## Computed minimum optical phonon frequency, Young's modulus, formation energy and bulk modulus for a set of crystals that contain carbon

We begin with a table of 14 crystals that contain carbon and their minimum optical phonon frequency, Young's modulus, formation energy and bulk modulus. The values come from calculations with MACE-MPA-0, carried out in MACE 0.3.16.

| crystal | min. optical phonon at Γ (cm⁻¹) | Young's modulus (GPa) | formation energy (eV/atom) | bulk modulus (GPa) |
|---|---|---|---|---|
| Ge3Pb4C (Amm2) | 29 | 42.0 | 0.595 | 43.4 |
| MoSi3C4 (Cm) | 108 | 259.2 | 0.013 | 185.5 |
| VW4C5 (P-6m2) | 80 | 605.6 | -0.152 | 460.4 |
| Ta2SiC (Pmm2) | 75 | 142.5 | -0.178 | 184.3 |
| Cr4CN3 (Pm-3m) | -135 | 262.8 | -0.330 | 214.8 |
| ZrMoCN (P3m1) | 63 | 262.5 | -0.509 | 235.5 |
| Ta5MoC6 (Cmmm) | 78 | 533.7 | -0.531 | 384.2 |
| HfNb3C4 (Pmmn) | 91 | 370.1 | -0.590 | 314.4 |
| ZrTaAlC (P-6m2) | 57 | 223.2 | -0.620 | 151.2 |
| TiNbC2 (P4/mmm) | 212 | 483.1 | -0.741 | 295.2 |
| Nb2VCN2 (Immm) | 56 | 299.3 | -0.813 | 246.4 |
| Zr2NbCN2 (Pm) | 128 | 247.4 | -0.929 | 230.4 |
| ZrHfCN (P2_1/m) | 109 | 431.0 | -1.429 | 263.0 |
| Si3CO8 (P1) | 96 | 71.5 | -2.422 | 46.3 |

- Among the crystals in the table, VW4C5 has the highest bulk modulus (460.4 GPa), and Ge3Pb4C has the lowest bulk modulus (43.4 GPa).
- Crystals with a higher bulk modulus tend to have a higher Young's modulus as well.
- An exception is Ta2SiC. Its bulk modulus (184.3 GPa) is higher than that of ZrTaAlC (151.2 GPa), while its Young's modulus (142.5 GPa) is lower than that of ZrTaAlC (223.2 GPa).
- On average, the bulk modulus is 138.7 GPa for the 3 crystals that contain silicon and 258.1 GPa for the rest.

A negative entry in this phonon table should be read as an imaginary frequency. Where such a frequency appears, the structure is not stable in the form shown.